Below are the elastic constant C11, shear modulus, elastic constant C44 and density of states near the Fermi level of 8 crystals of two elements. The calculations used r2SCAN as implemented in the unnamed plane-wave code.

| crystal | structure | C11 (GPa) | shear modulus (GPa) | C44 (GPa) | DOS within 0.2 eV of the Fermi level (states/eV per atom) |
|---|---|---|---|---|---|
| AuSn3 | Cu3Au type | 65.61 | 4 | 11.3 | 0.358 |
| CaCu5 | P6/mmm | 147.31 | 45 | 50.6 | 0.405 |
| SnAs | rock salt | 151.66 | 36 | 25.9 | 0.304 |
| Nb3Al5 | P4/mmm | 190.80 | 69 | 106.8 | 0.438 |
| AlRh | NiAs type | 280.49 | 74 | 59.8 | 0.642 |
| Ni3Pd | Cu3Au type | 288.74 | 89 | 112.3 | 1.261 |
| TiAs | rock salt | 291.93 | 73 | 49.9 | 0.764 |
| AgMo3 | Pm-3n | 419.25 | 57 | 29.0 | 0.751 |

Ni3Pd has the highest density of states near the Fermi level in the table, 1.261 states/eV per atom, and SnAs has the lowest density of states near the Fermi level, 0.304 states/eV per atom. There is a tendency for the shear modulus to be higher when the density of states near the Fermi level is higher. The tendency does not hold for AuSn3 and SnAs. Although AuSn3 has a higher density of states near the Fermi level (0.358 states/eV per atom against 0.304 states/eV per atom), its shear modulus of 4 GPa is lower than the 36 GPa of SnAs.